The table lists the minimum direct gap and effective electron mass of 7 crystals that contain oxygen, calculated with GLLB-SC in GPAW 26.7.0. The calculations start from structures already relaxed with LDA. The mean atomic mass is not a result of the calculations but follows from the formula.

| crystal | structure | minimum direct gap (eV) | electron mass (mₑ) | mean atomic mass (u) |
|---|---|---|---|---|
| NaLiTaVO6 | R3 | 3.74 | 3.0 | 35.8 |
| BaTiO3 | cubic perovskite | 3.86 | 0.7 | 46.6 |
| BaZr2PbO6 | P4/mmm | 6.22 | 0.8 | 62.3 |
| Ba3SrTa2O9 | P-3m1 | 6.30 | 0.9 | 67.0 |
| BaSrZr2O6 | Fm-3m | 6.39 | 0.6 | 50.3 |
| Si2SnO6 | C2 | 6.74 | 0.6 | 30.1 |
| SiO2 | P3_221 | 10.20 | 0.5 | 20.0 |

The minimum direct gap peaks at 10.20 eV for SiO2 and bottoms out at 3.74 eV for NaLiTaVO6. Crystals with a larger effective electron mass mostly have a smaller minimum direct gap. Compare Ba3SrTa2O9 with BaTiO3: Ba3SrTa2O9 has the larger effective electron mass (0.9 mₑ versus 0.7 mₑ) but the larger minimum direct gap (6.30 eV versus 3.86 eV).